Table of formation energy, band gap and volume per atom for crystals of space group Pmm2

The table lists the formation energy, band gap and volume per atom of 7 crystals of space group Pmm2, calculated with AM05 in SIESTA.

```
crystal	formation energy (eV/atom)	band gap (eV)	volume per atom (Å³)
AlInSbAs	-0.18	0.234	29.007
In4As3P	-0.21	0.000	27.991
YAgTeS	-1.06	0.242	24.853
Al4As3P	-0.44	1.304	22.503
Ga4As3P	-0.35	0.682	22.426
Cu6SiSn	-0.05	0.000	12.741
TiTaCu6	-0.01	0.000	12.480
```

Band gap and formation energy tend to move in opposite directions, a larger band gap mostly paired with a lower formation energy. Against this tendency, AlInSbAs has a larger band gap than In4As3P (0.234 eV against 0.000 eV) and yet a higher formation energy (-0.18 eV/atom against -0.21 eV/atom).

For the 3 crystals that contain phosphorus, the mean band gap is 0.662 eV. For the rest it is 0.119 eV. The series Al4As3P 1.304 eV, Ga4As3P 0.682 eV, In4As3P 0.000 eV replaces one element by the next in its group, and each step lowers the band gap.